## Comparison of point defects in crystals that contain antimony by maximum atomic spin moment and gap between filled and empty levels

The table lists maximum atomic spin moment and gap between filled and empty levels for 8 point defects in crystals that contain antimony, calculated with HSE06@PBE in GPAW. The geometries are those relaxed beforehand with PBE+D3(BJ).

| crystal | crystal structure | defect | max. spin moment of an atom (μB) | gap between filled and empty levels (eV) |
|---|---|---|---|---|
| Sb2SeSI2 | Pmn2_1 | Sb vacancy (5-fold site), cell of 23 atoms | 0.1 | 0.40 |
| SbSBr | Pnma | Sb vacancy, cell of 23 atoms | 0.1 | 0.60 |
| SbI3Cl8 | P-1 | 16.7% Se | 0.2 | 0.71 |
| BiSbBr6 | R3 | Si-doped, cell of 32 atoms | 0.3 | 0.98 |
| SbOF | Pnma | Se-doped, cell of 24 atoms | 0.3 | 1.00 |
| Sb2O5 | Cmcm | N-doped, cell of 42 atoms | 0.3 | 1.84 |
| SbAsF6 | Pm | Si-doped, cell of 32 atoms | 0.3 | 3.17 |
| NbSbI4Cl4 | Imm2 | Nb-on-I antisite (1-fold site), cell of 30 atoms | 0.7 | 0.94 |

Sorting by maximum atomic spin moment roughly sorts by gap between filled and empty levels too: the larger the maximum atomic spin moment, the larger the gap between filled and empty levels, on the whole. Compare the Nb-on-I antisite in NbSbI4Cl4 with N-doped Sb2O5: the maximum atomic spin moment of the Nb-on-I antisite in NbSbI4Cl4 is larger at 0.7 μB (against 0.3 μB), but its gap between filled and empty levels of 0.94 eV is smaller than the 1.84 eV of N-doped Sb2O5. The gap between filled and empty levels ranges from 0.40 eV for the Sb vacancy in Sb2SeSI2 to 3.17 eV for Si-doped SbAsF6. The 3 crystals that contain iodine have a mean gap between filled and empty levels of 0.68 eV, the rest 1.52 eV.